# Films that contain gallium: calculated band gap and ionisation energy

Calculated values of the band gap and ionisation energy are reported here for 10 films that contain gallium. All calculations were carried out in GPAW 26.7.0 at the HSE06@PBE level. Before the values were calculated, the structures were relaxed with PBE.

| crystal | crystal structure | film | band gap (eV) | ionisation energy (eV) |
|---|---|---|---|---|
| GaAgSe2(110) | I-42d | 8.6 Å | 2.22 | 6.40 |
| Ga3InN4(010) | Cm | 5.0 Å | 1.83 | 6.25 |
| Al2GaAsN2(100) | P2_1 | 5.2 Å | 2.27 | 6.14 |
| AlGa2AsP2(11-20) | P3m1 | 4.0 Å | 2.65 | 6.05 |
| AlGa2P3(11-20) | P3m1 | 5.8 Å | 1.21 | 6.00 |
| GaP(11-20) | wurtzite | 11.6 Å | 2.18 | 5.82 |
| GaAs(11-20) | wurtzite | 6.1 Å | 1.49 | 5.69 |
| GaBPN(11-20) | R3m | 8.0 Å | 1.70 | 5.69 |
| Al2GaAs3(100) | I-4m2 | 8.1 Å | 1.81 | 5.63 |
| Al4Ga2Sb3As3(100) | – | 8 Å, Sb at the surface | 1.21 | 4.99 |

Of all entries, GaAgSe2(110) has the highest ionisation energy, at 6.40 eV, while Al4Ga2Sb3As3(100) has the lowest, at 4.99 eV. Crystals with a larger band gap tend to have a higher ionisation energy as well. An exception is found in Al2GaAs3(100) and AlGa2P3(11-20): the band gap of Al2GaAs3(100) is larger (1.81 eV against 1.21 eV), yet its ionisation energy is lower (5.63 eV against 6.00 eV).